### Crystals of three elements: bulk modulus and electron mean free path at 300 K

Calculated bulk modulus and electron mean free path at 300 K are given for 8 crystals of three elements. The calculations used PBEsol and were run in the unnamed code.

```
crystal   structure  bulk modulus (GPa)  electron mean free path at 300 K (nm)
InNi2Au      P4/mmm               170.6                                   20.3
In4AuPd      P4/mmm                82.0                                   16.5
VW2Si6         Fmmm               216.4                                   11.7
Zr2TaGe6       C222               137.7                                   10.7
Ti2CO          R-3m               241.7                                    6.6
NbWC         Pmn2_1               302.0                                    6.2
TaMo3N4       P-3m1               373.9                                    5.8
ZrTa3C4        Pmmm               316.4                                    5.1
```

At the upper end of the bulk modulus range is TaMo3N4 with 373.9 GPa. At the lower end is In4AuPd with 82.0 GPa. The bulk modulus and the electron mean free path at 300 K broadly move in opposite directions: a higher bulk modulus usually comes with a shorter electron mean free path at 300 K. The tendency does not hold for InNi2Au compared with In4AuPd. With a higher bulk modulus (170.6 GPa, against 82.0 GPa for In4AuPd), InNi2Au has a longer electron mean free path at 300 K, 20.3 nm against 16.5 nm. Averaged over the 3 crystals that contain carbon, the bulk modulus is 286.7 GPa, against 196.1 GPa for the remaining crystals.